This table covers 19 crystals of three elements. The columns give density, formation energy and mean nearest-neighbour distance, calculated with SevenNet-0 in SevenNet. Unlike the other values, the mean atomic mass is fixed by the formula.

```
crystal             density (g/cm³)  formation energy (eV/atom)  mean nearest-neighbour distance (Å)  mean atomic mass (u)
CrAlB3 (Cm)                    4.12                      -0.277                                1.917                    22
TiGeO4 (Pnc2)                  5.10                      -2.331                                1.882                    31
Mg4Cd3O7 (Imm2)                4.57                      -1.943                                2.048                    39
CdSiN2 (P-6m2)                 5.35                       0.615                                2.093                    42
Nb4S5O5 (P-1)                  3.17                      -1.488                                2.082                    44
Ni7PtSi4 (Pmm2)                8.59                      -0.549                                2.339                    60
CoNiCu (P3m1)                  8.89                       0.080                                2.497                    60
Pb2OF5 (C2/m)                  6.41                      -1.808                                2.143                    66
Nb3AsP2 (Cm)                   6.81                      -0.842                                2.549                    69
PdSnS2 (Imma)                  5.32                      -0.402                                2.451                    72
TaNbN2 (Pc)                   11.36                      -0.985                                2.229                    75
Al2NiPt (I4/mmm)               9.52                      -0.827                                2.593                    77
MnCoSn (P6_3/mmc)              8.74                      -0.005                                2.572                    78
In5As2P3 (I-4m2)               4.93                      -0.218                                2.598                    82
ScAgSn (P-62m)                 6.90                      -0.485                                2.867                    91
In5Sb2P3 (I-4m2)               4.99                      -0.138                                2.659                    91
SmGa2Pd2 (I4/mmm)              8.68                      -0.785                                2.678                   101
Nb6BiSb (Pm-3)                 9.62                      -0.070                                2.703                   111
Zr2Pb3Se7 (I4/mmm)             6.50                      -0.769                                2.763                   113
```

- A larger mean nearest-neighbour distance mostly goes with a higher mean atomic mass.
- CoNiCu does not follow this. Its mean nearest-neighbour distance is larger than that of TaNbN2, 2.497 Å against 2.229 Å. Yet its mean atomic mass is lower: 60 u against 75 u.
- ScAgSn and Nb6BiSb form a further exception. ScAgSn has the larger mean nearest-neighbour distance (2.867 Å, with 2.703 Å for Nb6BiSb). Its mean atomic mass is nevertheless lower (91 u, with 111 u for Nb6BiSb).
- ScAgSn has the largest mean nearest-neighbour distance in the table, 2.867 Å. The smallest mean nearest-neighbour distance belongs to TiGeO4, with 1.882 Å.